# Table of lattice parameter a and Young's modulus for crystals of space group P4mm that contain carbon

Below are 15 crystals of space group P4mm that contain carbon with their lattice parameter a and Young's modulus. The values come from calculations with PET-OMat-S, run in UPET.

```json
[
  {"crystal": "KIn2SbC", "a (Å)": 4.67, "Young's modulus (GPa)": 25.61},
  {"crystal": "CsY2AsC", "a (Å)": 4.79, "Young's modulus (GPa)": 35.28},
  {"crystal": "Na2Zn2SeC", "a (Å)": 3.90, "Young's modulus (GPa)": 35.76},
  {"crystal": "V2CdC2", "a (Å)": 3.83, "Young's modulus (GPa)": 60.20},
  {"crystal": "MgV2C2", "a (Å)": 3.76, "Young's modulus (GPa)": 63.91},
  {"crystal": "MgHfOs2C4", "a (Å)": 3.63, "Young's modulus (GPa)": 144.75},
  {"crystal": "Y3Ti3Al2C2", "a (Å)": 4.55, "Young's modulus (GPa)": 150.87},
  {"crystal": "Ga2Fe3Co3C", "a (Å)": 3.74, "Young's modulus (GPa)": 214.20},
  {"crystal": "Mg2Co3Ni3C2", "a (Å)": 3.79, "Young's modulus (GPa)": 216.35},
  {"crystal": "NbCr2RuC2", "a (Å)": 3.10, "Young's modulus (GPa)": 236.18},
  {"crystal": "Mg2Fe3Co3C2", "a (Å)": 3.79, "Young's modulus (GPa)": 238.31},
  {"crystal": "TiNb5CN5", "a (Å)": 3.13, "Young's modulus (GPa)": 277.24},
  {"crystal": "TaNbW2CN3", "a (Å)": 3.05, "Young's modulus (GPa)": 280.36},
  {"crystal": "Nb2Cr2CN", "a (Å)": 3.10, "Young's modulus (GPa)": 345.64},
  {"crystal": "Ti3Ta3C4N2", "a (Å)": 3.11, "Young's modulus (GPa)": 419.33}
]
```

Most pairs of crystals follow one pattern. The one with the larger lattice parameter a has the lower Young's modulus. Not every pair fits. For Mg2Fe3Co3C2 the lattice parameter a is 3.79 Å, for MgHfOs2C4 it is 3.63 Å, so Mg2Fe3Co3C2 has the larger lattice parameter a. Its Young's modulus, 238.31 GPa, is still higher than that of MgHfOs2C4, 144.75 GPa. NbCr2RuC2 and Ti3Ta3C4N2 nearly match in lattice parameter a, at 3.10 Å and 3.11 Å. They differ clearly in Young's modulus, at 236.18 GPa and 419.33 GPa.